The table below lists the surface energy, mean nearest-neighbour distance, ionisation energy and band gap of 11 films that contain tellurium, all calculated with r2SCAN in VASP 6.6.1.

```
crystal            crystal structure    film  surface energy (J/m²)  mean nearest-neighbour distance (Å)  ionisation energy (eV)  band gap (eV)
CdPb4Te4S(11-20)                 R3m   4.4 Å                   0.17                                2.887                     5.0           1.52
Zn2CdHg3Te6(010)                  Cm  13.4 Å                   0.17                                2.696                     5.4           1.27
ZnHgTeSe(11-20)                 P3m1   8.6 Å                   0.20                                2.514                     5.7           1.41
Pb2TeS(11-20)                   R-3m   4.4 Å                   0.20                                2.795                     5.0           1.77
ZnHgTeS(11-20)                  P3m1   6.5 Å                   0.23                                2.407                     5.8           1.76
Cd2HgTe2Se(11-20)               P3m1   6.8 Å                   0.25                                2.708                     5.5           1.37
GeSnTe2(010)                      Cm  12.9 Å                   0.25                                2.827                     4.8           0.81
MgTe(10-10)                   P6_422  10.3 Å                   0.42                                2.747                     5.9           2.37
RuTe2(001)                      Pa-3   6.4 Å                   0.86                                2.574                     5.0           0.57
SrGeTeO6(11-20)                 P312   5.1 Å                   1.10                                1.878                     6.2           2.63
TiRuTe(110)             half-Heusler   8.6 Å                   1.38                                2.513                     4.1           0.40
```

At the top end of the band gap range sits SrGeTeO6(11-20) with 2.63 eV, and at the bottom end sits TiRuTe(110) with 0.40 eV. Crystals with a higher ionisation energy tend to have a larger band gap as well, though there are exceptions. Exceptions exist. Take ZnHgTeSe(11-20): its ionisation energy, 5.7 eV, is higher than that of Pb2TeS(11-20), 5.0 eV. Yet its band gap, 1.41 eV, is smaller than that of Pb2TeS(11-20), 1.77 eV.